## Minimum direct gap, electron affinity and surface energy of films that contain cadmium

The minimum direct gap, electron affinity and surface energy given below for 16 films that contain cadmium come from calculations with PBE in the unnamed plane-wave code.

```
crystal	crystal structure	film	minimum direct gap (eV)	electron affinity (eV)	surface energy (J/m²)
ZnCdTeSe(11-20)	R3m	6.6 Å	1.52	3.94	0.3
Cd2SiO4(010)	Pbam	14.6 Å	0.58	4.60	1.1
Cd2Hg3Te3Se2(010)	Cm	6.9 Å	0.95	4.26	0.2
Cd2HgTe2Se(010)	Imm2	4.6 Å	1.49	3.82	0.1
MgZnCd2S2O2(110)	Amm2	8.7 Å	1.27	4.35	0.6
Zn3CdS4(11-20)	P3m1	3.9 Å	2.68	3.51	0.3
CdHgTeSe(11-20)	P3m1	4.5 Å	1.81	3.69	0.1
CdHg4TeSe4(010)	Imm2	6.7 Å	0.60	4.57	0.2
MgZn2CdO4(110)	Amm2	7.7 Å	0.66	4.63	1.0
CdSn2O3(100)	C2/m	13.7 Å	1.28	2.93	0.5
CdSnTe3(11-20)	R3m	8.9 Å	0.92	4.03	0.0
Cd5Se4S(100)	Imm2	6.5 Å	1.51	4.19	0.3
ZnCdHgTe3(010)	Imm2	4.6 Å	1.54	3.68	0.1
CdHgTeS(11-20)	R3m	4.5 Å	1.53	3.97	0.1
CdSnTeSe(11-20)	R3m	4.3 Å	1.94	3.37	0.1
MgCd3HgTe5(100)	Imm2	9.4 Å	1.21	4.08	0.2
```

The largest electron affinity in the table belongs to MgZn2CdO4(110), at 4.63 eV, while CdSn2O3(100) has the smallest, at 2.93 eV. The minimum direct gap and the electron affinity broadly move in opposite directions: a larger minimum direct gap usually comes with a smaller electron affinity. CdHgTeSe(11-20) and CdSn2O3(100) go against this tendency: with a minimum direct gap of 1.81 eV, CdHgTeSe(11-20) exceeds CdSn2O3(100) (1.28 eV) in this respect, yet its electron affinity, 3.69 eV, is larger than that of CdSn2O3(100), 2.93 eV. For the 3 crystals that contain tin, the mean electron affinity comes to 3.44 eV, and for the rest it comes to 4.10 eV.